# Table of distance to the site's neighbours and maximum atomic spin moment for nickel-doped crystals

All values in the following table come from r2SCAN calculations in VASP and give the distance to the site's neighbours and maximum atomic spin moment of 10 nickel-doped crystals.

| crystal | crystal structure | defect | mean distance to neighbours (Å) | max. spin moment of an atom (μB) |
|---|---|---|---|---|
| InGeSbTe4 | – | Ni-doped, sheet, cell of 28 atoms | 2.7276 | 0.75 |
| CaCo2As2 | I4/mmm | Ni-doped, cell of 25 atoms | 2.3539 | 1.01 |
| Li3AlGa2O6 | C2/m | Ni-doped, cell of 48 atoms | 2.1938 | 0.94 |
| TiCrN2 | P4/mmm | Ni-doped, cell of 32 atoms | 2.1315 | 2.77 |
| Ba2FeWO6 | Fm-3m | Ni-doped, cell of 40 atoms | 2.1070 | 3.80 |
| BiFeO3 | R3c | Ni-doped, cell of 30 atoms | 2.0398 | 3.95 |
| Rb2MnF4 | I4/mmm | Ni-doped, cell of 28 atoms | 2.0332 | 4.57 |
| CoH4Cl2O2 | C2/m | Ni-doped, cell of 36 atoms | 2.0063 | 2.67 |
| Cu2O | Pn-3m | Ni-doped, cell of 24 atoms | 1.8618 | 0.66 |
| CuCSN | R3m | Ni-doped, cell of 32 atoms | 1.8562 | 0.72 |

Of all the crystals in the table, Ni-doped InGeSbTe4 has the largest distance to the site's neighbours at 2.7276 Å, while Ni-doped CuCSN has the smallest at 1.8562 Å. Knowing the maximum atomic spin moment of a crystal here does not tell you much about its distance to the site's neighbours, since the two are not related in any obvious way.